### Calculated band gap, Young's modulus and volume per atom, crystals that contain tellurium

This table holds band gap, Young's modulus and volume per atom of 10 crystals that contain tellurium. None of it is measured. I calculated everything with vdW-DF-C09 in SIESTA.

```json
[
  {"crystal": "Li2SiTe3 (Imm2)", "band gap (eV)": 0.2, "Young's modulus (GPa)": 26.38, "volume per atom (Å³)": 29.45},
  {"crystal": "ZrSnTe4 (P-3m1)", "band gap (eV)": 0.0, "Young's modulus (GPa)": 34.23, "volume per atom (Å³)": 30.67},
  {"crystal": "In2Te5 (I4/m)", "band gap (eV)": 0.7, "Young's modulus (GPa)": 35.00, "volume per atom (Å³)": 33.60},
  {"crystal": "Al2TeSe (R3m)", "band gap (eV)": 1.0, "Young's modulus (GPa)": 37.72, "volume per atom (Å³)": 28.03},
  {"crystal": "GaInTe5 (I-4)", "band gap (eV)": 0.7, "Young's modulus (GPa)": 41.24, "volume per atom (Å³)": 32.15},
  {"crystal": "Zn2TeSe (P3m1)", "band gap (eV)": 0.7, "Young's modulus (GPa)": 61.61, "volume per atom (Å³)": 25.28},
  {"crystal": "NbTe2 (P6_3/mmc)", "band gap (eV)": 0.0, "Young's modulus (GPa)": 65.09, "volume per atom (Å³)": 26.60},
  {"crystal": "PtTe2 (CdI2 type)", "band gap (eV)": 0.0, "Young's modulus (GPa)": 77.46, "volume per atom (Å³)": 25.01},
  {"crystal": "NiPdTe4 (P2/m)", "band gap (eV)": 0.0, "Young's modulus (GPa)": 79.67, "volume per atom (Å³)": 23.53},
  {"crystal": "Ge3Te2Se (P3m1)", "band gap (eV)": 0.6, "Young's modulus (GPa)": 86.41, "volume per atom (Å³)": 25.93}
]
```

The Young's modulus is highest for Ge3Te2Se, with 86.41 GPa, and lowest for Li2SiTe3, with 26.38 GPa. A larger volume per atom tends to go with a lower Young's modulus, though not in every case. One exception: In2Te5 has a larger volume per atom than Li2SiTe3, 33.60 Å³ against 29.45 Å³, but its Young's modulus is higher, 35.00 GPa against 26.38 GPa.